Table of defect formation energy and maximum shift of a host atom for point defects in crystals that contain indium

The table below lists the defect formation energy and maximum shift of a host atom of 21 point defects in crystals that contain indium, calculated with MACE-MPA-0 in MACE.

```
crystal,crystal structure,defect,defect formation energy (eV),max. shift of a host atom (Å)
GaIn3P4,P-4m2,"Cu interstitial, +1.6% biaxial strain in the (001) plane, cell of 33 atoms",1.3,0.066
Mg3In,Cu3Au type,"B interstitial, cell of 33 atoms",1.2,0.059
GaInS3,R3c,"In vacancy, cell of 29 atoms",3.7,0.888
In2PN,R3m,"N vacancy, cell of 27 atoms",0.3,0.736
Ga3In2N5,R3m,"Ga-on-In antisite (site 2 of 2), cell of 30 atoms",-1.5,0.225
In7Sb2As5,Immm,"Sb vacancy, cell of 27 atoms",0.1,0.183
GaInO3,R-3,"Ga interstitial, cell of 41 atoms",3.6,1.485
Al5InAs5P,Cm,"In interstitial, cell of 37 atoms",3.1,0.208
Al3InSb2P2,Cm,"P-on-Sb antisite (next to 4 Al), cell of 32 atoms",-0.6,0.253
Al3In3SbAs5,Cm,"Sb-on-In antisite (site 2 of 3), cell of 36 atoms",1.1,0.125
AlGaInAs3,P3m1,"As-on-In antisite, cell of 24 atoms",1.2,0.072
Zn2Al3InO8,Cm,"Al vacancy (site 3 of 3), cell of 27 atoms",11.2,0.342
AlIn2N3,P3m1,"Al vacancy, cell of 23 atoms",7.8,0.457
Al3InAs4,Amm2,"In vacancy, cell of 31 atoms",2.4,0.468
In2CS,R3m,"In vacancy (4-fold site), cell of 27 atoms",1.6,0.438
GaInN2,P3m1,"In-on-Ga antisite (site 1 of 4), cell of 48 atoms",0.9,0.164
Al2GaInSe4,–,"Al vacancy (next to 1 In and 3 Se), sheet, cell of 31 atoms",1.6,1.293
GaInAs2,P3m1,"Ga-on-In antisite, cell of 36 atoms",-0.2,0.129
Y3InN4,Cmmm,"O interstitial, cell of 33 atoms",0.0,0.408
In2AsN,P-4m2,"As vacancy, cell of 31 atoms",0.1,0.510
MgGaInO4,R3m,"Mg vacancy, cell of 27 atoms",8.1,0.164
```

Reading down the maximum shift of a host atom column, the largest value is that of the Ga interstitial in GaInO3, 1.485 Å, and the smallest value is that of the B interstitial in Mg3In, 0.059 Å. No clear trend connects the defect formation energy with the maximum shift of a host atom for these crystals.